Results for crystals that contain oxygen: minimum direct gaps

Calculations with vdW-DF2, carried out in SIESTA, gave the minimum direct gaps of 16 crystals that contain oxygen shown in the table. Structural relaxation had been carried out beforehand with PBEsol, and those structures were used without change. The mean atomic mass in the table was obtained from the chemical formula and was not a result of the calculations.

| crystal | structure | minimum direct gap (eV) | mean atomic mass (u) |
|---|---|---|---|
| Na2FeO3 | Cmc2_1 | 0.43 | 24.97 |
| Li2FeO3 | Cmc2_1 | 0.43 | 19.62 |
| In2O3 | C2/m | 0.91 | 55.53 |
| InGaZnO4 | R3m | 1.43 | 44.85 |
| Ba3In2O6 | I4/mmm | 1.51 | 67.06 |
| LuVO4 | I4_1/a | 2.53 | 48.32 |
| LaCuO2 | R-3m | 2.68 | 58.61 |
| ZnSiO3 | Imm2 | 2.79 | 28.29 |
| Sr2TiGeO6 | Fm-3m | 2.81 | 39.17 |
| SiGeO4 | I4_1md | 2.87 | 27.45 |
| Hf2SnO6 | P-3m1 | 3.10 | 63.52 |
| ScAlIn2O6 | R3 | 3.13 | 39.76 |
| CaSc2ZrO6 | R32 | 3.19 | 31.72 |
| CaZnO2 | Pmmn | 3.28 | 34.36 |
| LiTaO3 | R3c | 3.74 | 47.18 |
| ZrHf2O6 | P-3m1 | 3.77 | 60.47 |

No clear relation between the minimum direct gap and the mean atomic mass was found in this table. For Hf2SnO6 and ScAlIn2O6, the minimum direct gap was almost equal, 3.10 eV versus 3.13 eV, while the mean atomic mass was 63.52 u for Hf2SnO6 and 39.76 u for ScAlIn2O6. These calculations did not establish whether every crystal listed can be synthesised. Some are known only as hypothetical structures.